## Table of density, refractive index, volume per atom and static permittivity for crystals that contain cadmium

The table lists the density, refractive index, volume per atom and static permittivity of 6 crystals that contain cadmium, calculated with PBEsol in VASP 6.6.1.

```
crystal      structure  density (g/cm³)  long-wavelength refractive index  volume per atom (Å³)  static relative permittivity
ZnCd2F6          P-3m1            6.108                               1.7                12.210                          19.9
Mg3CdF8          Pm-3m            4.312                               1.5                10.825                          10.6
Mg2Zn2CdTe5      I-4m2            4.931                               2.7                31.310                          10.2
SrCdF4            R-3m            5.269                               1.6                14.497                           8.3
K2CdSiS4         I-42m            2.628                               2.0                27.405                           7.2
Mg3CdF8           Cmmm            3.899                               1.5                11.972                           6.2
```

Values of the volume per atom range from 10.825 Å³ for Mg3CdF8 (Pm-3m) to 31.310 Å³ for Mg2Zn2CdTe5. A general tendency is seen: as the refractive index becomes higher, the volume per atom mostly becomes larger too. One departure from this is found for ZnCd2F6 compared with SrCdF4. The refractive index is higher for ZnCd2F6 (1.7 against 1.6), but the volume per atom is smaller (12.210 Å³ against 14.497 Å³).